**Computed minimum optical phonon frequency, volume per atom and elastic constant C11 of crystals that contain carbon**

This table covers 7 crystals that contain carbon. Their minimum optical phonon frequency, volume per atom and elastic constant C11 were obtained from calculations with SevenNet-l3i5 in SevenNet 0.13.0.

```
crystal,structure,min. optical phonon at Γ (cm⁻¹),volume per atom (Å³),C11 (GPa)
Ti3Cr3Al2C4,P-3m1,53.1,11.65,305.0
HfNb2C3,P-3m1,109.6,11.79,478.0
WMoC,I-4m2,92.5,12.65,496.8
SiGe3C2,P6_3/mmc,-154.0,13.23,193.8
TaWC,R3m,106.0,13.53,292.3
SrLi4CS,P-6m2,35.7,17.87,13.0
GePb2C,R3m,36.2,26.24,58.5
```

WMoC shows the highest elastic constant C11 in the table (496.8 GPa), while SrLi4CS shows the lowest elastic constant C11 (13.0 GPa). Crystals with a higher elastic constant C11 generally have a smaller volume per atom. WMoC has a higher elastic constant C11 than Ti3Cr3Al2C4 (496.8 GPa against 305.0 GPa), yet its volume per atom is larger, at 12.65 Å³ against 11.65 Å³. A negative entry in the phonon table stands for an imaginary frequency. Such a frequency means that the structure, in this form, is not stable.